Maximum zone-centre phonon frequency without LO shift, formation energy and minimum optical phonon frequency in a set of crystals of three elements

All of the numbers in the following table come from calculations with LDA, run in SIESTA 5.4.2. They give the maximum zone-centre phonon frequency without LO shift, formation energy and minimum optical phonon frequency of 6 crystals of three elements.

```
crystal,structure,"max. phonon at Γ, no LO shift (cm⁻¹)",formation energy (eV/atom),min. optical phonon at Γ (cm⁻¹)
Mn2TeSe,P-6m2,195.7,-0.0200,113.8
CdCu3S4,P3m1,355.4,-0.3502,33.6
BaPb2P2,P-3m1,218.4,-0.3677,57.9
NaLiSe2,P6_3/mmc,259.9,-0.8916,12.4
CdCuO2,P-4m2,603.2,-0.9790,144.1
NaInO2,R-3m,549.2,-1.7089,-115.5
```

Of all the crystals listed, Mn2TeSe has the highest formation energy (−0.0200 eV/atom) and NaInO2 the lowest (−1.7089 eV/atom). As a rule of thumb for this table, a higher maximum zone-centre phonon frequency without LO shift mostly comes with a lower formation energy, even if not every pair of crystals follows it. Not every pair follows the trend, however. CdCu3S4 has a higher maximum zone-centre phonon frequency without LO shift than BaPb2P2, with 355.4 cm⁻¹ compared with 218.4 cm⁻¹, but its formation energy of −0.3502 eV/atom is higher than the −0.3677 eV/atom of BaPb2P2. In this table a negative phonon frequency should be read as an imaginary one. When a structure has an imaginary frequency, it is not stable in this form.